Below are the mean nearest-neighbour distance, surface energy and density of states near the Fermi level of 13 films with (110) faces, as calculated using r2SCAN in the unnamed code.

```
crystal	crystal structure	film	mean nearest-neighbour distance (Å)	surface energy (J/m²)	DOS within 0.2 eV of the Fermi level (states/eV per atom)
TiTaNb2C4(110)	P4mm	6.6 Å	2.1357	1.57	0.28
NbC(110)	rock salt	9.4 Å	2.1631	3.15	0.38
ZrC(110)	rock salt	6.6 Å	2.1736	3.28	0.17
NiSi2(110)	fluorite	17.3 Å	2.3011	1.23	0.26
AlCo(110)	CsCl type	6.0 Å	2.4147	2.49	0.73
ThGa4Co(110)	Cmcm	8.0 Å	2.5185	1.41	0.57
HfTiSi2Ge2(110)	F222	8.6 Å	2.5301	1.93	0.51
MnRhSb(110)	half-Heusler	10.6 Å	2.5849	1.22	0.55
TiAl(110)	P4/mmm	4.0 Å	2.7258	1.84	2.00
MgTi(110)	CsCl type	7.1 Å	2.8157	1.57	1.60
Li(110)	bcc	9.7 Å	2.9317	0.50	0.47
LaAs(110)	rock salt	15.3 Å	3.0250	1.22	0.16
InSn(110)	P4/mmm	7.0 Å	3.1108	0.41	0.44
```

For this set of crystals, knowing the mean nearest-neighbour distance gives little guide to the density of states near the Fermi level. Averaged over the 4 crystals that contain titanium, the density of states near the Fermi level is 1.10 states/eV per atom. For the others the mean is 0.41 states/eV per atom. The highest density of states near the Fermi level belongs to TiAl(110) (2.00 states/eV per atom) and the lowest to LaAs(110) (0.16 states/eV per atom).